Below are calculated values of the formation energy, maximum zone-centre phonon frequency without LO shift and volume per atom for 6 crystals that contain oxygen, obtained with SCAN in VASP 6.6.1. Unlike the other columns, the mean atomic mass comes straight from the chemical formula and was not calculated.

```
crystal         structure  formation energy (eV/atom)  max. phonon at Γ, no LO shift (cm⁻¹)  volume per atom (Å³)  mean atomic mass (u)
LuYO3                P3m1                       -3.88                                522.57                 13.04                  62.4
BaSnO3   cubic perovskite                       -2.50                                612.98                 14.06                  60.8
SnO2             P4_2/nmc                       -1.76                                731.69                 11.24                  50.2
SnO2               rutile                       -1.93                                777.69                 12.05                  50.2
TiGeO4               Cmmm                       -2.64                                837.74                  9.90                  30.7
TiSiO4               Cmmm                       -3.11                                877.72                  9.08                  23.3
```

The highest formation energy in the table belongs to SnO2 (P4_2/nmc), at -1.76 eV/atom, while LuYO3 has the lowest, at -3.88 eV/atom. The formation energy does not follow the volume per atom in any evident way here. Averaged over the 3 crystals that contain tin, the formation energy is -2.06 eV/atom, whereas the remaining crystals average -3.21 eV/atom.